Here we list density, formation energy and mean nearest-neighbour distance for 10 crystals that contain cadmium. The calculations used PET-OMat-S and were run in UPET.

| crystal | structure | density (g/cm³) | formation energy (eV/atom) | mean nearest-neighbour distance (Å) |
|---|---|---|---|---|
| Cd2ReC2 | Imm2 | 7.59 | 0.99 | 2.161 |
| CdSe | rock salt | 6.69 | -0.48 | 2.874 |
| ZnCd3HgSe5 | Cm | 5.77 | -0.54 | 2.601 |
| BaCd2P2 | P-3m1 | 5.37 | -0.59 | 2.810 |
| Zn3CdTe3S | Pm | 5.25 | -0.51 | 2.565 |
| Mg3CdTe3Se | P4/mmm | 5.16 | -0.73 | 2.961 |
| ZnBeCd2Se4 | Pmm2 | 5.16 | -0.64 | 2.428 |
| Zn4CdSe5 | I-4m2 | 5.15 | -0.69 | 2.509 |
| Zn3Cd3Te2Se2S2 | Pm | 5.13 | -0.59 | 2.510 |
| Mg2Cd2TeS3 | P3m1 | 3.83 | -0.92 | 2.557 |

Among these crystals, the formation energy of Cd2ReC2 is highest, at 0.99 eV/atom. The formation energy of Mg2Cd2TeS3 is lowest, at -0.92 eV/atom. The table shows a trend. Where the formation energy is higher, the density is mostly higher. Zn3Cd3Te2Se2S2 is an exception. Its formation energy is higher than that of Mg3CdTe3Se (-0.59 eV/atom against -0.73 eV/atom). Yet its density is lower: 5.13 g/cm³ against 5.16 g/cm³.